## Crystals that contain indium: density and mean nearest-neighbour distance

For this report I calculated the density and mean nearest-neighbour distance of 12 crystals that contain indium, using PET-OMAD-S in UPET, and the results are gathered in the table below. The mean atomic mass was not calculated but simply worked out from each formula. Whether each of these crystals can be made is not something this type of calculation can show, and some of them exist only on paper.

| crystal | density (g/cm³) | mean nearest-neighbour distance (Å) | mean atomic mass (u) |
|---|---|---|---|
| Sc2AlGaIn2N6 (Cm) | 5.184 | 1.9863 | 42 |
| In2B3P5 (Imm2) | 4.329 | 2.0981 | 42 |
| YGa2InO6 (P-3m1) | 6.110 | 1.9942 | 44 |
| ScInAsN (P3m1) | 5.149 | 2.2745 | 62 |
| Ga2In2AsP3 (Pmm2) | 4.779 | 2.4284 | 67 |
| In3AsP2 (P4mm) | 6.155 | 2.5826 | 80 |
| Al3InSb4 (Amm2) | 4.668 | 2.6811 | 85 |
| In6SbAs2P3 (P-4m2) | 5.256 | 2.5963 | 88 |
| In2NiAg (P3m1) | 8.871 | 2.6796 | 99 |
| InAg (P3m1) | 9.062 | 2.8731 | 111 |
| BaIn2 (P4/nmm) | 6.123 | 3.2333 | 122 |
| In3Au (Fm-3m) | 9.855 | 3.0943 | 135 |

BaIn2 comes out with the largest mean nearest-neighbour distance in the table, 3.2333 Å, whilst Sc2AlGaIn2N6 has the smallest mean nearest-neighbour distance, 1.9863 Å. On the whole, crystals with a larger mean nearest-neighbour distance also have a higher mean atomic mass, although the pattern is not perfect. One exception concerns In2B3P5 and YGa2InO6. The mean nearest-neighbour distance is larger for In2B3P5 (2.0981 Å) than for YGa2InO6 (1.9942 Å), while the mean atomic mass of In2B3P5, at 42 u, is lower than that of YGa2InO6, at 44 u.